# Computed band gap and effective electron mass of selected crystals with the cubic perovskite structure

Calculations with LDA (VWN) in FLEUR provide the band gap and effective electron mass of the 12 crystals with the cubic perovskite structure compiled below. Structural relaxation preceded the calculations and was carried out with PBEsol. The mean atomic mass follows from the formula alone and was not calculated. With LDA (VWN), calculated band gaps generally fall below the measured values.

```
crystal,band gap (eV),electron mass (mₑ),mean atomic mass (u)
CsGeBr3,0.362,0.08,89
CsCdBr3,0.534,0.13,97
TlPbI3,1.065,0.14,158
CsPbI3,1.176,0.15,144
SrSnO3,1.244,0.20,51
SnPbO3,1.274,0.24,75
CsPbBr3,1.395,0.19,116
MgTiO3,1.601,0.31,24
BaTiO3,1.764,0.55,47
CsPbCl3,1.776,0.25,89
SrTiO3,1.787,0.53,37
YAlO3,2.795,0.45,33
```

BaTiO3 has the largest effective electron mass in the table (0.55 mₑ), and CsGeBr3 the smallest effective electron mass (0.08 mₑ). A larger effective electron mass generally goes with a larger band gap in this set.

Comparing BaTiO3 with YAlO3 gives a counterexample. The effective electron mass of BaTiO3 (0.55 mₑ) exceeds that of YAlO3 (0.45 mₑ), while the band gap of BaTiO3 (1.764 eV) is smaller than that of YAlO3 (2.795 eV). The effective electron mass decreases monotonically along CsPbCl3 0.25 mₑ, CsPbBr3 0.19 mₑ, CsPbI3 0.15 mₑ, a series in which a single element is replaced by the next one down its group. The mean effective electron mass is 0.46 mₑ among the 3 crystals that contain titanium and 0.20 mₑ among the remainder.